The following entries cover 13 copper vacancies. Their defect formation energy, outward shift of the neighbours and maximum shift of a host atom are calculated values, obtained with PET-OMat-S in UPET.

| crystal | crystal structure | defect | defect formation energy (eV) | mean outward shift of neighbours (Å) | max. shift of a host atom (Å) |
|---|---|---|---|---|---|
| In4CuAg | I422 | Cu vacancy, cell of 23 atoms | 0.191 | -0.068 | 0.196 |
| Al2Cu | Cmmm | Cu vacancy, cell of 35 atoms | 0.568 | -0.016 | 0.098 |
| Al6Cu3Pt | P3m1 | Cu vacancy (site 2 of 3), cell of 29 atoms | 0.603 | -0.049 | 0.116 |
| ZnCu6Ge | P-6m2 | Cu vacancy (site 1 of 2), cell of 23 atoms | 0.614 | -0.028 | 0.060 |
| MgCu | P4mm | Cu vacancy (13-fold site), cell of 23 atoms | 0.811 | -0.046 | 0.119 |
| CoCu | WC type | Cu vacancy, cell of 35 atoms | 1.067 | -0.032 | 0.043 |
| CuIr | WC type | Cu vacancy, cell of 35 atoms | 1.094 | -0.028 | 0.038 |
| Cu5Pt | Cmmm | Cu vacancy (site 2 of 3), cell of 35 atoms | 1.125 | -0.024 | 0.046 |
| TiAl4Cu | I-4m2 | Cu vacancy, cell of 23 atoms | 1.130 | -0.009 | 0.074 |
| AlNiCu | P3m1 | Cu vacancy, cell of 26 atoms | 1.198 | -0.013 | 0.032 |
| TiCu | WC type | Cu vacancy, cell of 35 atoms | 1.198 | -0.037 | 0.191 |
| MgAl2Cu | Cmcm | Cu vacancy, cell of 31 atoms | 1.213 | -0.035 | 0.129 |
| Be3Cu | C2/m | Cu vacancy, cell of 23 atoms | 1.360 | -0.056 | 0.214 |

- In this table the largest maximum shift of a host atom belongs to the Cu vacancy in Be3Cu (0.214 Å) and the smallest to the Cu vacancy in AlNiCu (0.032 Å).
- There is a general tendency for the outward shift of the neighbours to be smaller in crystals with a larger maximum shift of a host atom.
- The tendency does not hold for the Cu vacancy in Al2Cu and the Cu vacancy in CoCu. With a maximum shift of a host atom of 0.098 Å, the Cu vacancy in Al2Cu exceeds the Cu vacancy in CoCu (0.043 Å), while its outward shift of the neighbours of -0.016 Å is larger than the -0.032 Å of the Cu vacancy in CoCu.

The defects are neutral, and their energies are for atoms exchanged with the pure elements.